Summary of lattice parameter a and minimum direct gap in crystals of space group Pmmm that contain oxygen

The table lists lattice parameter a and minimum direct gap for 11 crystals of space group Pmmm that contain oxygen, calculated with r2SCAN in the unnamed plane-wave code.

\begin{tabular}{lrr}
\hline
crystal & a (Å) & minimum direct gap (eV) \\
\hline
TiGeO4 & 2.9020 & 1.9 \\
SiGe2SnO8 & 2.9056 & 2.5 \\
ZrHfGe2O8 & 3.0640 & 1.8 \\
BaSrZrHfO6 & 4.1601 & 4.1 \\
Zr3HfO8 & 3.5931 & 3.9 \\
BaSrHfTiO6 & 4.0698 & 2.9 \\
SiGe2PbO8 & 2.9355 & 1.1 \\
BaSrHfSnO6 & 4.1341 & 4.4 \\
Ti3GeO8 & 2.9241 & 1.9 \\
Ge3SnO8 & 2.9566 & 2.0 \\
SrHfSnPbO6 & 4.1145 & 4.0 \\
\hline
\end{tabular}

Crystals whose minimum direct gap is larger tend to have a larger lattice parameter a as well. Compared with ZrHfGe2O8, SiGe2SnO8 has a larger minimum direct gap (2.5 eV, 1.8 eV) and still a smaller lattice parameter a (2.9056 Å, 3.0640 Å). Some of these crystals exist only on paper, and calculations of this kind do not show which can be made.